## Table: maximum zone-centre phonon frequency without LO shift and elastic constant C44 of crystals of space group P6_3/mmc

The table below lists 11 crystals of space group P6_3/mmc with their maximum zone-centre phonon frequency without LO shift and elastic constant C44. All values were calculated with PET-MAD-S 1.6 in UPET.

| crystal | max. phonon at Γ, no LO shift (cm⁻¹) | C44 (GPa) |
|---|---|---|
| Ta3Al3C5 | 885.49 | 175.78 |
| AlWN2 | 722.29 | 151.48 |
| AlW3C2 | 671.77 | 137.86 |
| LiBeAs | 616.82 | 17.72 |
| MgHfSi | 389.92 | 88.90 |
| ScTaP2 | 376.61 | 101.49 |
| NaCuAs | 269.67 | 13.16 |
| CuAgSi | 269.13 | 2.49 |
| GaInSe3 | 263.99 | 28.30 |
| K2AgAs | 149.46 | 12.71 |
| ThCd3 | 143.80 | 17.44 |

Of all crystals here, CuAgSi comes out with the lowest elastic constant C44, 2.49 GPa. At the other end is Ta3Al3C5, with 175.78 GPa. In most cases, the crystal with the higher maximum zone-centre phonon frequency without LO shift also has the higher elastic constant C44. An exception: CuAgSi has a maximum zone-centre phonon frequency without LO shift of 269.13 cm⁻¹ and ThCd3 one of 143.80 cm⁻¹, so the maximum zone-centre phonon frequency without LO shift of CuAgSi is higher. Even so, the elastic constant C44 of CuAgSi (2.49 GPa) is lower than that of ThCd3 (17.44 GPa). LiBeAs and ScTaP2 form a further exception: LiBeAs has the higher maximum zone-centre phonon frequency without LO shift of the two (616.82 cm⁻¹ against 376.61 cm⁻¹), but its elastic constant C44 is lower than that of ScTaP2 (17.72 GPa against 101.49 GPa). If you take only the 3 crystals that contain aluminium, the mean elastic constant C44 is 155.04 GPa, compared with 35.28 GPa for the rest.